## Calculated elastic constant C13 and elastic constant C12 of crystals of two elements

The following table gives calculated values of elastic constant C13 and elastic constant C12 for 10 crystals of two elements. All values were obtained with PBEsol in GPAW.

```
crystal  structure  C13 (GPa)  C12 (GPa)
AgO       P4_2/mmc     120.13         88
MoAs        I4_1md     151.44        170
LaGa2       P6/mmm      40.23         43
TaRh        P4/mmm     192.67        147
TaI4        P4/mcc       0.10          0
Hf3Pd5      P4/mmm     131.66        185
Ge7C          P3m1      34.02         55
Li2Pt       P6/mmm      41.17         37
Li3P      P6_3/mmc       4.16         23
MgPd        P4/mmm     100.46         73
```

The elastic constant C12 is highest for Hf3Pd5, at 185 GPa, and lowest for TaI4, at 0 GPa. In general, the elastic constant C12 increases with the elastic constant C13, although the correspondence is not strict. TaRh departs from this trend. Its elastic constant C13 is higher than that of Hf3Pd5 (192.67 GPa against 131.66 GPa), yet its elastic constant C12 is lower (147 GPa against 185 GPa).